Point defects in crystals that contain sulfur: substitution energy and maximum gap near the Fermi level

GPAW calculations with LDA give the substitution energy and maximum gap near the Fermi level of the 10 point defects in crystals that contain sulfur listed here.

| crystal | crystal structure | defect | substitution energy (eV) | max. gap near the Fermi level (eV) |
|---|---|---|---|---|
| ZrSO | P2_13 | Cl-doped, cell of 24 atoms | 5.0 | 1.886 |
| MgHgS2 | R3m | Li-doped, cell of 28 atoms | 1.6 | 0.879 |
| K2PtS2 | Immm | Fe-doped, cell of 35 atoms | 1.0 | 0.400 |
| ZnCdSeS | P3m1 | Ga-doped, cell of 36 atoms | 0.9 | 0.923 |
| ZnS | P6_3mc | Se-doped, cell of 32 atoms | 0.6 | 2.066 |
| IrSbS | Pmn2_1 | Se-doped, cell of 24 atoms | 0.4 | 0.449 |
| TaAu3Te2S2 | Cmm2 | Nb-doped, −0.8% biaxial strain in the (010) plane, cell of 32 atoms | −0.2 | 0.622 |
| SrLi2GeS4 | I-42m | Al-doped, +0.8% biaxial strain in the (001) plane, cell of 32 atoms | −0.3 | 2.040 |
| HfSeS | – | Cl-doped, sheet, cell of 27 atoms | −1.0 | 0.702 |
| AgGaS2 | I-42d | Na-doped, cell of 32 atoms | −1.6 | 0.980 |

Among these crystals, Cl-doped ZrSO shows the highest substitution energy and Na-doped AgGaS2 the lowest, with 5.0 eV and −1.6 eV. Substitution energy and maximum gap near the Fermi level show no clear relation in this table.

The defects are neutral, and their energies refer to atoms exchanged with the pure elements.